Calculations with HSE06 in VASP 6.6.1 provided the band gaps for the 11 crystals of space group Fd-3m in the following table. Structural relaxation preceded the calculations and was done with r2SCAN. No calculation is needed for the mean atomic mass, which is determined by the formula.

```
crystal   mean atomic mass (u)  band gap (eV)
Y2Ti2O7                     35           4.39
TaW                        182           0.00
Nb                          93           0.00
Lu2Zr2O7                    59           3.87
Y2Hf2O7                     59           4.94
Y2Si2O7                     31           6.73
SnSe2                       92           1.02
La2Ti2O7                    44           4.32
SiSe2                       62           0.00
Lu2Hf2O7                    74           4.25
TiS2                        37           0.25
```

Taking only the 6 crystals that contain oxygen, the mean band gap comes to 4.75 eV. The remaining crystals give 0.25 eV. Across the table, band gap and mean atomic mass tend to move in opposite directions: where the band gap is larger, the mean atomic mass is mostly lower. This does not hold for Lu2Hf2O7 and TiS2. The band gap of Lu2Hf2O7 is larger (4.25 eV against 0.25 eV), while its mean atomic mass is higher (74 u against 37 u).